### Table of volume per atom and density for elemental crystals

This table gives volume per atom and density for 11 elemental crystals. The values are not measured. They were calculated with RPBE+D4, using VASP.

```
crystal      volume per atom (Å³)  density (g/cm³)
Ir (fcc)                    13.97            22.85
Hf (fcc)                    22.52            13.16
Pb (bcc)                    30.28            11.36
Cu (Cmcm)                   11.83             8.92
In (hcp)                    26.28             7.25
Ga (C2/c)                   17.35             6.67
Ge (Cmmm)                   18.23             6.62
Se (P3_121)                 22.90             5.73
Y (fcc)                     32.19             4.59
C (diamond)                  5.59             3.57
Mg (hcp)                    23.25             1.74
```

The volume per atom is largest for Y, at 32.19 Å³, and smallest for C, at 5.59 Å³. In this table, the volume per atom and the density show no clear relation. The rule used here is simple. Density equals mean atomic mass over volume per atom. If the mass is given in u and the volume in Å³, the factor 1.6605 converts the result to g/cm³.